We calculated the effective electron mass and band gap of 17 crystals that contain lithium. The method was PBEsol. The calculations ran in VASP 6.6.1. Measured band gaps are usually larger than those calculated with PBEsol.

```
crystal              electron mass (mₑ)  band gap (eV)
Cs2LiIrC6N6 (Fm-3m)                 0.6          5.360
LiTa2AgO6 (R32)                     0.6          1.907
Li4IBr3 (Pm-3m)                     0.3          4.715
Li2MgTa2O7 (I4/mmm)                 0.4          2.108
NaLi2Bi3S6 (C2/m)                   0.3          1.344
LiBeAgS2 (I-4m2)                    0.2          1.531
SrLi4Se2I2 (P4/mmm)                 0.5          1.989
Li2CdCl4 (spinel)                   0.4          3.588
Sr2LiAuO4 (P4/mmm)                  1.1          1.304
LiZnInS2 (I-4m2)                    0.3          1.378
Li3AgF4 (R-3m)                      1.4          2.159
LiSbTeO (R3m)                       0.3          0.574
Li4H8Br3ClO4 (Pm)                   0.4          4.547
Li2SiPbO4 (P3_121)                  0.9          2.981
Li2SnCl6 (Fm-3m)                    0.4          2.173
Li2S3 (Cmc2_1)                      0.6          1.410
LiTaO3 (P4/mbm)                     0.4          2.352
```

Compare the band gap with the effective electron mass. No clear pattern appears. Split the table into two groups. The 4 crystals that contain sulfur have a mean band gap of 1.416 eV. The rest have a mean of 2.751 eV. Cs2LiIrC6N6 has the largest band gap, with 5.360 eV. LiSbTeO has the smallest, with 0.574 eV. A similar band gap does not mean a similar effective electron mass. Li3AgF4 and Li2SnCl6 show this. Their band gaps are 2.159 eV and 2.173 eV, their effective electron masses 1.4 mₑ and 0.4 mₑ.